## Table of Young's modulus and Debye temperature for a set of crystals that contain iridium

For this screening we calculated the Young's modulus and Debye temperature of 17 crystals that contain iridium using PET-OMat-S as implemented in UPET 0.3.1, and the results are collected in the table.

```json
[
  {"crystal": "ZnRhIrGe", "structure": "F-43m", "Young's modulus (GPa)": 127.0, "elastic Debye temperature (K)": 263.70},
  {"crystal": "IrRuSiGe", "structure": "P2_1", "Young's modulus (GPa)": 119.2, "elastic Debye temperature (K)": 270.59},
  {"crystal": "GaIr2Ge", "structure": "Pmc2_1", "Young's modulus (GPa)": 169.9, "elastic Debye temperature (K)": 284.22},
  {"crystal": "CuAg2Ir3", "structure": "P3m1", "Young's modulus (GPa)": 186.9, "elastic Debye temperature (K)": 285.50},
  {"crystal": "Pd3Ir", "structure": "Cu3Au type", "Young's modulus (GPa)": 193.0, "elastic Debye temperature (K)": 306.24},
  {"crystal": "Pt2Ir2SiGe3", "structure": "Pm", "Young's modulus (GPa)": 189.7, "elastic Debye temperature (K)": 309.32},
  {"crystal": "IrMoSi", "structure": "half-Heusler", "Young's modulus (GPa)": 175.0, "elastic Debye temperature (K)": 326.07},
  {"crystal": "CoIrSi4", "structure": "P4/mmm", "Young's modulus (GPa)": 139.0, "elastic Debye temperature (K)": 371.62},
  {"crystal": "PtIrSi2", "structure": "Pmn2_1", "Young's modulus (GPa)": 248.6, "elastic Debye temperature (K)": 376.35},
  {"crystal": "Al4Ni4CuIr", "structure": "Cm", "Young's modulus (GPa)": 150.1, "elastic Debye temperature (K)": 380.21},
  {"crystal": "Ni3Cu3Ir2", "structure": "P2/c", "Young's modulus (GPa)": 236.0, "elastic Debye temperature (K)": 385.30},
  {"crystal": "RhIrW2", "structure": "Pmma", "Young's modulus (GPa)": 386.1, "elastic Debye temperature (K)": 385.68},
  {"crystal": "Al4NiCuIr2", "structure": "Cmmm", "Young's modulus (GPa)": 206.3, "elastic Debye temperature (K)": 403.11},
  {"crystal": "TaIrO4", "structure": "Pmmm", "Young's modulus (GPa)": 217.3, "elastic Debye temperature (K)": 410.31},
  {"crystal": "Al4Ni2IrRu", "structure": "Pmm2", "Young's modulus (GPa)": 184.8, "elastic Debye temperature (K)": 410.55},
  {"crystal": "CoIr", "structure": "P4/mmm", "Young's modulus (GPa)": 360.4, "elastic Debye temperature (K)": 421.87},
  {"crystal": "NbVIr2O8", "structure": "Pmmm", "Young's modulus (GPa)": 226.2, "elastic Debye temperature (K)": 482.78}
]
```

The Debye temperature and the Young's modulus follow each other fairly well. A higher Debye temperature usually means a higher Young's modulus. An exception to this trend shows up with Al4Ni2IrRu and PtIrSi2. Although Al4Ni2IrRu has the higher Debye temperature of the two (410.55 K against 376.35 K), its Young's modulus is lower, at 184.8 GPa against 248.6 GPa. The Debye temperature hardly separates Ni3Cu3Ir2 from RhIrW2 (385.30 K against 385.68 K), while the Young's modulus does, at 236.0 GPa and 386.1 GPa.